**Computed density and volume per atom for crystals of space group P-3m1**

Using MACE, the density and volume per atom were calculated at the MACE-MPA-0+D3(BJ) level for 11 crystals of space group P-3m1, and the values are summarised in the following table.

```
crystal,density (g/cm³),volume per atom (Å³)
BiSe,8.15,29.33
Ba3HfTi2O9,6.84,13.43
Ce2TiO6,6.53,11.99
Ba3ZrTi2O9,6.06,13.58
ZrHf2S6,5.43,21.75
Sn2SeS3,4.98,22.93
BeTe,4.83,23.47
Mg3Sb2,4.10,25.60
BeSe,3.95,18.47
BaMg2P2,3.42,24.09
BeS,2.27,15.03
```

For the crystals in the table, the density and the volume per atom appear to be unrelated. The relation used throughout is that density is the mean atomic mass divided by the volume per atom, where a mass in u and a volume in Å³ require a factor of 1.6605 to give g/cm³.

The volume per atom grows with each step down the group in the series BeS 15.03 Å³, BeSe 18.47 Å³, BeTe 23.47 Å³, in which all other elements are kept the same. Of the crystals in the table, 3 contain oxygen. Their mean volume per atom is 13.00 Å³, whereas the remaining crystals average 22.58 Å³.